The band gap and effective hole mass in the following table were computed in SIESTA with PBE, for 6 crystals that contain zirconium. The relaxation of the structures was done separately, with LDA, before these calculations. Unlike the other columns, the mean atomic mass was not calculated but taken from the formula.

```
crystal     structure  mean atomic mass (u)  band gap (eV)  hole mass (mₑ)
ZrHfNi2Sn2        R3m                104.09          0.524             0.6
ZrHfSiGeO8        P-1                 41.54          1.461             1.7
ZrTi2GeO8          Cm                 32.30          2.572             2.4
ZrSi5N8            Pm                 24.55          2.645             1.2
ZrSnPb2O6         R3m                 72.03          3.012             0.8
NaLaZr2O6          Cm                 44.03          3.349             1.4
```

Crystals with a higher mean atomic mass mostly have a smaller effective hole mass. Compare ZrHfSiGeO8 and ZrSi5N8: the mean atomic mass is higher for ZrHfSiGeO8 (41.54 u, against 24.55 u), but the effective hole mass is larger (1.7 mₑ, against 1.2 mₑ). The smallest effective hole mass belongs to ZrHfNi2Sn2, at 0.6 mₑ. The largest belongs to ZrTi2GeO8, at 2.4 mₑ. Keep in mind that these calculations say nothing about whether each crystal can actually be made. Some of them are known only on paper.